Calculated values: maximum gap near the Fermi level, maximum shift of a host atom and outward shift of the neighbours of barium vacancies

Below are 8 barium vacancies with their maximum gap near the Fermi level, maximum shift of a host atom and outward shift of the neighbours. The values come from calculations with PBE, run in VASP.

| crystal | crystal structure | defect | max. gap near the Fermi level (eV) | max. shift of a host atom (Å) | mean outward shift of neighbours (Å) |
|---|---|---|---|---|---|
| BaMg2Bi2 | P-3m1 | Ba vacancy, +1.5% biaxial strain in the (0001) plane, cell of 29 atoms | 0.445 | 0.1 | -0.062 |
| Ba3Hf2SnO9 | P-3m1 | Ba vacancy (site 2 of 2), cell of 29 atoms | 3.812 | 0.1 | 0.044 |
| BaCd2P2 | P-3m1 | Ba vacancy, cell of 29 atoms | 0.784 | 0.1 | 0.070 |
| Ba2ZrHfO6 | P4/mmm | Ba vacancy, cell of 29 atoms | 3.439 | 0.1 | 0.085 |
| BaS2 | C2/c | Ba vacancy, cell of 23 atoms | 1.456 | 0.2 | 0.056 |
| Ba2Ta2O7 | Imma | Ba vacancy (4-fold site), cell of 43 atoms | 3.007 | 0.2 | 0.073 |
| Ba2SnPbO6 | C2/m | Ba vacancy, cell of 29 atoms | 1.089 | 0.3 | 0.141 |
| Ba2TaBiO6 | R-3 | Ba vacancy, cell of 39 atoms | 2.874 | 0.4 | 0.373 |

The outward shift of the neighbours ranges from -0.062 Å for the Ba vacancy in BaMg2Bi2 to 0.373 Å for the Ba vacancy in Ba2TaBiO6. Where the outward shift of the neighbours is larger, the maximum shift of a host atom is mostly larger as well. One exception is the Ba vacancy in Ba2ZrHfO6 against the Ba vacancy in BaS2. The Ba vacancy in Ba2ZrHfO6 has the larger outward shift of the neighbours (0.085 Å against 0.056 Å), but its maximum shift of a host atom is smaller: 0.1 Å against 0.2 Å.